Below you will find outward shift of the neighbours and maximum shift of a host atom of 16 point defects in crystals that contain carbon. The numbers come from PBEsol calculations run in VASP.

```
crystal	crystal structure	defect	mean outward shift of neighbours (Å)	max. shift of a host atom (Å)
TaNbC2	R-3m	C vacancy, cell of 27 atoms	0.10	0.10
ZrHfCN	P4/mmm	Zr vacancy, cell of 31 atoms	0.09	0.10
Ti4C3N	Pm-3m	Ti vacancy (next to 4 C and 2 N), cell of 31 atoms	0.07	0.09
Ta3NbC4	Pmmm	C vacancy (site 1 of 3), cell of 31 atoms	0.06	0.07
Si4PbC5	I-4	C vacancy (4-fold site), cell of 29 atoms	0.02	0.05
TiSiC2	P3m1	C vacancy (next to 3 Si and 1 Ti), −1.5% biaxial strain in the (0001) plane, cell of 31 atoms	-0.01	0.20
Hf3TiC4	Pmmm	Ti-on-Hf antisite (site 2 of 2), cell of 32 atoms	-0.04	0.04
HfTi2CN2	Imm2	Ti-on-Hf antisite, cell of 30 atoms	-0.04	0.04
MoSi3C4	P3m1	Si-on-Mo antisite, cell of 32 atoms	-0.14	0.18
ZrSiC2	P3m1	Zr vacancy (site 1 of 3), cell of 35 atoms	-0.15	0.26
Nb2CS	P6_3/mmc	C-on-S antisite, cell of 32 atoms	-0.18	0.18
Si4Ge3C	R3m	C-on-Si antisite (site 2 of 4), cell of 32 atoms	-0.26	0.29
WSiC2	R3m	C-on-Si antisite, cell of 28 atoms	-0.28	0.35
SnC	zinc blende	C-on-Sn antisite, cell of 32 atoms	-0.49	0.49
Si2GeC	R3m	Ge vacancy (site 2 of 2), cell of 31 atoms	-0.51	0.59
Si2PbC3	P6_3mc	Pb vacancy, cell of 35 atoms	-0.56	1.06
```

Sorting by maximum shift of a host atom mostly sorts by outward shift of the neighbours in reverse: crystals with a larger maximum shift of a host atom generally show a smaller outward shift of the neighbours. The trend breaks for the C vacancy in TaNbC2 and the Ti-on-Hf antisite in Hf3TiC4. With 0.10 Å against 0.04 Å, the maximum shift of a host atom of the C vacancy in TaNbC2 is larger, while its outward shift of the neighbours of 0.10 Å is larger than the -0.04 Å of the Ti-on-Hf antisite in Hf3TiC4.

Likewise, the Zr vacancy in ZrHfCN has a larger maximum shift of a host atom than the Ti-on-Hf antisite in HfTi2CN2 (0.10 Å against 0.04 Å), but an outward shift of the neighbours that is larger (0.09 Å against -0.04 Å). The outward shift of the neighbours is largest for the C vacancy in TaNbC2, at 0.10 Å, and smallest for the Pb vacancy in Si2PbC3, at -0.56 Å. For outward shift of the neighbours, the mean is 0.04 Å across the 3 crystals that contain nitrogen and -0.19 Å across the others.